# Calculated defect formation energy and maximum shift of a host atom of copper interstitials

This table holds calculated defect formation energy and maximum shift of a host atom for 16 copper interstitials. The method was MACE-MPA-0, run in MACE.

| crystal | crystal structure | defect | defect formation energy (eV) | max. shift of a host atom (Å) |
|---|---|---|---|---|
| Mg3Sb2 | P-3m1 | Cu interstitial, cell of 31 atoms | 0.59 | 0.475 |
| PbS | rock salt | Cu interstitial, cell of 33 atoms | 0.85 | 0.271 |
| Ga2BiSe4 | P4/nnc | Cu interstitial, cell of 29 atoms | 0.95 | 0.122 |
| Si12Ge3Sn | Cm | Cu interstitial, cell of 33 atoms | 1.06 | 0.065 |
| Si14GeSn | P-42m | Cu interstitial, cell of 33 atoms | 1.07 | 0.048 |
| Sn | diamond | Cu interstitial, cell of 33 atoms | 1.08 | 0.048 |
| Si | diamond | Cu interstitial, cell of 55 atoms | 1.25 | 0.064 |
| Al2In3P5 | Imm2 | Cu interstitial, cell of 31 atoms | 1.25 | 0.085 |
| GaAs | wurtzite | Cu interstitial, cell of 37 atoms | 1.25 | 0.087 |
| Al2Cu | CdI2 type | Cu interstitial, cell of 28 atoms | 1.25 | 0.317 |
| SiGe | Pmma | Cu interstitial, cell of 33 atoms | 1.35 | 0.054 |
| Ga2AsP | Cm | Cu interstitial, −0.75% biaxial strain in the (11-20) plane, cell of 37 atoms | 1.59 | 0.069 |
| InCuO2 | P6_3/mmc | Cu interstitial, cell of 33 atoms | 1.77 | 0.299 |
| SiGe5N8 | Pm | Cu interstitial, cell of 29 atoms | 2.03 | 0.367 |
| Si2GeO6 | C2 | Cu interstitial, cell of 55 atoms | 2.12 | 0.112 |
| Al2Ga2InN5 | R3m | Cu interstitial, cell of 31 atoms | 3.68 | 0.141 |

Split the table in two. The 3 crystals that contain tin average 0.054 Å in maximum shift of a host atom. The others average 0.189 Å. The table shows no clear relation between the maximum shift of a host atom and the defect formation energy. Each defect is neutral. Its energy assumes that atoms go to or come from the pure elements.